Computed mean nearest-neighbour distance and bulk modulus of crystals that contain scandium

The following mean nearest-neighbour distance and bulk modulus of 12 crystals that contain scandium were calculated with SevenNet at the SevenNet-0+D3(BJ) level.

| crystal | mean nearest-neighbour distance (Å) | bulk modulus (GPa) |
|---|---|---|
| YScN2 (P4/mmm) | 2.350 | 196.4 |
| ScInN2 (I4_1/amd) | 2.248 | 183.1 |
| YSc6N7 (Immm) | 2.229 | 197.4 |
| Sc4InN5 (Immm) | 2.229 | 192.8 |
| Ba2ScNbO6 (Fm-3m) | 2.212 | 145.7 |
| YSc3Al4In4N12 (P3m1) | 2.172 | 179.4 |
| LaScSb2O6 (R3m) | 2.041 | 59.8 |
| ScGa2InO6 (R3) | 1.987 | 185.9 |
| Sc3AlO6 (R3) | 1.979 | 188.5 |
| Sc2AlGaO6 (Cm) | 1.926 | 159.7 |
| ScAl2GaO6 (R3) | 1.902 | 208.7 |
| LuScSi2O7 (C2) | 1.728 | 149.5 |

The mean nearest-neighbour distances span 1.728 Å (LuScSi2O7) to 2.350 Å (YScN2). The mean nearest-neighbour distance and the bulk modulus show no clear relation in this table.